For 8 crystals that contain zirconium we compute the transverse speed of sound, maximum zone-centre phonon frequency without LO shift and elastic constant C44 with MACE-MPA-0, using MACE, and collect the results in the table below.

| crystal | transverse speed of sound (km/s) | max. phonon at Γ, no LO shift (cm⁻¹) | C44 (GPa) |
|---|---|---|---|
| Zr3Mn3Sn2 (P-6m2) | 1.547 | 153.66 | 25 |
| ZrTaGe2 (P4/mmm) | 2.599 | 244.14 | 31 |
| ZrPtGe2 (P4/nmm) | 2.704 | 217.76 | 82 |
| ZrNbSiC (R3m) | 3.177 | 467.24 | 64 |
| ZrHfV2N4 (P4/mmm) | 3.502 | 534.16 | 82 |
| ZrMoSi (P-62m) | 3.647 | 419.67 | 103 |
| BaZrO3 (cubic perovskite) | 3.789 | 477.43 | 76 |
| LuZrN2 (R-3m) | 4.083 | 554.48 | 165 |

On the whole, the maximum zone-centre phonon frequency without LO shift grows with the transverse speed of sound, although the trend admits exceptions. One exception concerns ZrPtGe2 and ZrTaGe2: ZrPtGe2 has the higher transverse speed of sound, 2.704 km/s compared with 2.599 km/s, but its maximum zone-centre phonon frequency without LO shift, 217.76 cm⁻¹, is lower than the 244.14 cm⁻¹ of ZrTaGe2.